Calculated formation energy and density of states near the Fermi level for 10 crystals of space group Cmcm that contain copper. Method PBEsol, program GPAW 26.7.0. Mean atomic mass is not a calculated result. It follows from the formula.

```
crystal	formation energy (eV/atom)	mean atomic mass (u)	DOS within 0.2 eV of the Fermi level (states/eV per atom)
TaCu	0.103	122.2	0.7
MnCu2Sn	0.064	75.2	0.5
NbCu	0.059	78.2	0.8
TiCu	-0.047	55.7	1.1
ZnCu2	-0.088	64.2	0.3
MgAl2Cu	-0.187	35.5	0.3
ScCu	-0.249	54.3	0.8
SrCuTeO	-1.089	73.7	0.5
SrCuSeO	-1.279	61.5	0.3
SrCuSO	-1.384	49.8	0.2
```

Crystals with a higher mean atomic mass mostly have a higher formation energy as well. Exception: SrCuTeO has the higher mean atomic mass (73.7 u vs 55.7 u for TiCu), but its formation energy is lower (-1.089 eV/atom vs -0.047 eV/atom). The 3 crystals that contain oxygen average -1.251 eV/atom in formation energy. The others average -0.049 eV/atom.